### Computed distance to the site's neighbours, maximum gap near the Fermi level and change in volume per atom for point defects in crystals that contain arsenic

I ran PBEsol calculations in VASP for 6 point defects in crystals that contain arsenic, and the table below gives the distance to the site's neighbours, maximum gap near the Fermi level and change in volume per atom that came out of them.

```
crystal     crystal structure                                                             defect  mean distance to neighbours (Å)  max. gap near the Fermi level (eV)  change in volume (%)
BAsO4                     I-4                                          P-doped, cell of 30 atoms                             1.54                               4.567                  −1.6
Al2Ga2As3P                 Pm                                         Si-doped, cell of 32 atoms                             2.36                               0.784                  −0.2
Na3AsS4                 I-43m                                         Sn-doped, cell of 32 atoms                             2.40                               1.490                   0.7
Al3BAs4                  Amm2                                         Si-doped, cell of 32 atoms                             2.48                               0.304                   2.5
Ga5InAs3P3                 Pm                                          S-doped, cell of 24 atoms                             2.51                               0.347                   1.5
Na2MgZnAs2              P-4m2  Al-doped, −2% biaxial strain in the (001) plane, cell of 24 atoms                             2.77                               0.533                   0.9
```

The maximum gap near the Fermi level and the change in volume per atom broadly run against each other here, so that a larger maximum gap near the Fermi level usually comes with a smaller change in volume per atom. An example that does not follow the pattern is Sn-doped Na3AsS4, whose maximum gap near the Fermi level of 1.490 eV exceeds the 0.784 eV of Si-doped Al2Ga2As3P, while the change in volume per atom of Sn-doped Na3AsS4 (0.7 %) is larger than that of Si-doped Al2Ga2As3P (−0.2 %). The change in volume per atom ranges from −1.6 % for P-doped BAsO4 up to 2.5 % for Si-doped Al3BAs4.